Below are the mean nearest-neighbour distance and density of states near the Fermi level of 8 films with (110) faces, each calculated with PBEsol using VASP.

```
crystal           crystal structure                     film  mean nearest-neighbour distance (Å)  DOS within 0.2 eV of the Fermi level (states/eV per atom)
NiCu2Pt(110)                   Pmm2                    8.5 Å                               2.5146                                                      1.105
Al2CoIr(110)                 P4/mmm                    6.2 Å                               2.4703                                                      0.696
ZrHfCN(110)                  P4/mmm                    9.2 Å                               2.2068                                                      0.187
VNi2(110)                      Immm                    4.1 Å                               2.3236                                                      0.809
TiMnRh2(110)                      –   8 Å, Ti at the surface                               2.5692                                                      0.738
Cd2SnPb3Te6(110)                  –  10 Å, Cd at the surface                               3.0822                                                      0.153
Hf3AlN(110)                    Cmcm                    6.3 Å                               2.2581                                                      0.988
Hf3TiAl4(110)                     –  12 Å, Ti at the surface                               2.7123                                                      1.036
```

Across this table, knowing the density of states near the Fermi level says little about the mean nearest-neighbour distance.